## Crystals of space group R3m: elastic constant C11, bulk modulus and longitudinal speed of sound

For 8 crystals of space group R3m, the elastic constant C11, bulk modulus and longitudinal speed of sound below were calculated with LDA in Quantum ESPRESSO 7.5.

| crystal | C11 (GPa) | bulk modulus (GPa) | longitudinal speed of sound (km/s) |
|---|---|---|---|
| BaTiO3 | 302.2 | 146.47 | 6.2 |
| KNbO3 | 283.9 | 170.66 | 7.2 |
| AlB3As2P2 | 266.1 | 128.31 | 8.1 |
| Al4AsP3 | 156.3 | 86.17 | 7.3 |
| Be3CdSe3S | 131.4 | 77.39 | 5.3 |
| Al2SbAs | 115.9 | 64.49 | 5.2 |
| BeHgS2 | 100.6 | 75.54 | 4.4 |
| MgHgS2 | 94.5 | 63.26 | 4.1 |

The highest longitudinal speed of sound belongs to AlB3As2P2, the lowest to MgHgS2. Where the elastic constant C11 is higher, the longitudinal speed of sound is mostly higher as well.

BaTiO3 runs against this: its elastic constant C11 is higher than that of AlB3As2P2 (302.2 GPa against 266.1 GPa), but its longitudinal speed of sound is lower (6.2 km/s against 8.1 km/s). The 3 crystals that contain sulfur have a mean longitudinal speed of sound of 4.6 km/s, the others one of 6.8 km/s.